Lattice parameter a and density of states near the Fermi level of crystals of space group I4/mmm that contain silicon from calculation

Below are 10 crystals of space group I4/mmm that contain silicon. For each one, CP2K calculations at the rev-vdW-DF2 level give the lattice parameter a and density of states near the Fermi level shown.

```
crystal    a (Å)  DOS within 0.2 eV of the Fermi level (states/eV per atom)
SrPd2Si2  4.3201                                                      0.579
Pt2Si     3.9605                                                      0.255
YFe2Si2   3.9451                                                      0.896
LuFe2Si2  3.8942                                                      0.920
ScCo2Si2  3.7548                                                      0.512
ZrCo2Si2  3.7357                                                      0.519
HfCo2Si2  3.7171                                                      0.512
NbSi2     3.2923                                                      0.323
WSi2      3.2276                                                      0.092
MoSi2     3.2220                                                      0.085
```

The lattice parameter a is largest for SrPd2Si2, at 4.3201 Å, and smallest for MoSi2, at 3.2220 Å. Sort the table by density of states near the Fermi level, and the lattice parameter a mostly increases along with it. ZrCo2Si2 does not fit this tendency: its density of states near the Fermi level is higher than that of Pt2Si (0.519 states/eV per atom against 0.255 states/eV per atom), yet its lattice parameter a is smaller, 3.7357 Å against 3.9605 Å.